For 8 crystals that contain antimony, the table gives the bulk modulus and mean nearest-neighbour distance, all calculated in VASP 6.6.1 at the PBE level.

| crystal | bulk modulus (GPa) | mean nearest-neighbour distance (Å) |
|---|---|---|
| B6Sb3As2P (P31m) | 115 | 2.0836 |
| AlBSbAs (Pmm2) | 75 | 2.3114 |
| Ga2BSbP2 (P3m1) | 70 | 2.3152 |
| AlGaSbP (Pm) | 58 | 2.4656 |
| Ga4InSb2As3 (Imm2) | 51 | 2.5737 |
| In3SbP2 (P3m1) | 49 | 2.6241 |
| Al2GaSb3 (P3m1) | 48 | 2.6946 |
| AlSb (Cmcm) | 43 | 2.8112 |

If you rank these crystals by bulk modulus, you get the ranking by mean nearest-neighbour distance turned upside down.